## Table of formation energies for crystals that contain vanadium

The table below lists the formation energies of 11 crystals that contain vanadium, which we calculate with PBEsol in VASP. The mean atomic mass is not a calculated result. It follows from the formula.

```
crystal,structure,formation energy (eV/atom),mean atomic mass (u)
Sc2V2CuPd,P4/mmm,-0.01,60
V6CoRh,Pm-3,-0.27,58
Hf2VRu,P4/mmm,-0.30,127
TaVS5,I4mm,-0.42,56
V4ZnC3,P6_3/mmc,-0.51,38
ZrV2CN2,P3m1,-1.09,39
Nb3V2CN4,Amm2,-1.10,45
NbVN2,P321,-1.26,43
VRuO4,P2_1/c,-1.65,36
TaVO5,C2/m,-2.44,45
CaNbVO6,Cm,-2.81,31
```

- The formation energy ranges from -2.81 eV/atom for CaNbVO6 to -0.01 eV/atom for Sc2V2CuPd.
- As a rule, where the mean atomic mass is higher, the formation energy is higher too.
- One departure is seen for TaVO5, whose mean atomic mass of 45 u is higher than the 38 u of V4ZnC3, while its formation energy of -2.44 eV/atom is lower than the -0.51 eV/atom of V4ZnC3.
- The 3 crystals that contain oxygen have a mean formation energy of -2.30 eV/atom, the others one of -0.62 eV/atom.

Calculations of this kind do not show whether all of these crystals can be made, and some of them exist only on paper.